Table of density of states near the Fermi level and work function for films with (10-10) faces

The density of states near the Fermi level and work function listed here for 17 films with (10-10) faces are calculated values (r2SCAN+rVV10, VASP). Before the property calculations, each structure was relaxed with PBEsol.

```
crystal,crystal structure,film,DOS within 0.2 eV of the Fermi level (states/eV per atom),work function (eV)
Y3Mg3Tl2Au(10-10),–,"13 Å, Au at the surface",0.417,3.152
LiLa2(10-10),–,"10 Å, Li at the surface",1.159,3.286
La2Y(10-10),–,"10 Å, Y at the surface",1.773,3.447
YMgTl(10-10),–,"13 Å, Tl at the surface",0.570,3.535
Ni3BiAs2(10-10),–,"9 Å, Bi at the surface",0.684,4.236
Tc(10-10),hcp,7.1 Å,1.038,4.602
CrTe(10-10),–,"10 Å, Te at the surface",0.330,4.635
TaNbWP3(10-10),–,"10 Å, W at the surface",0.610,4.647
Ni6Cu2AuSn3(10-10),P-3m1,10.9 Å,0.585,4.678
WMoSi2(10-10),P-3m1,8.1 Å,0.618,4.709
FePd(10-10),NiAs type,9.3 Å,0.721,4.775
Ni(10-10),hcp,8.5 Å,1.290,4.859
PdTe2(10-10),CdI2 type,17.5 Å,0.388,4.895
Ge3C(10-10),P6_3mc,9.3 Å,0.302,4.923
NiAs(10-10),–,"9 Å, As at the surface",0.663,5.050
Pd(10-10),P6_3/mmc,9.5 Å,2.036,5.246
SiC(10-10),NiAs type,12.4 Å,0.323,6.198
```

No consistent trend links density of states near the Fermi level and work function in these data. Averaged over the 3 crystals that contain yttrium, the work function is 3.378 eV, against 4.767 eV for the rest. The largest work function belongs to SiC(10-10), at 6.198 eV, and the smallest work function to Y3Mg3Tl2Au(10-10), at 3.152 eV.